Recorded below are the mean nearest-neighbour distance and density of 9 crystals that contain vanadium. Every value was calculated with PBEsol using CP2K.

```
crystal     structure  mean nearest-neighbour distance (Å)  density (g/cm³)
VCoNiRuSi8         Cm                                 2.32              5.0
TaVO5             P-1                                 1.80              6.8
V3Ga             Cmmm                                 2.58              6.9
TaNbVCN2           Pm                                 2.05              9.4
VPbNO2         P4/mmm                                 2.09              8.7
V7Co           I4/mmm                                 2.51              6.9
VCr2Te4          C2/m                                 2.72              6.6
HfTiVN3          I4mm                                 2.06              8.9
TaNb2VO10          Cm                                 1.86              5.2
```

As far as this table goes, the density does not follow the mean nearest-neighbour distance in any clear way. For the 3 crystals that contain nitrogen, the mean density comes to 9.0 g/cm³. The remaining crystals average 6.2 g/cm³. TaNbVCN2 shows the highest density in the table (9.4 g/cm³), VCoNiRuSi8 the lowest (5.0 g/cm³).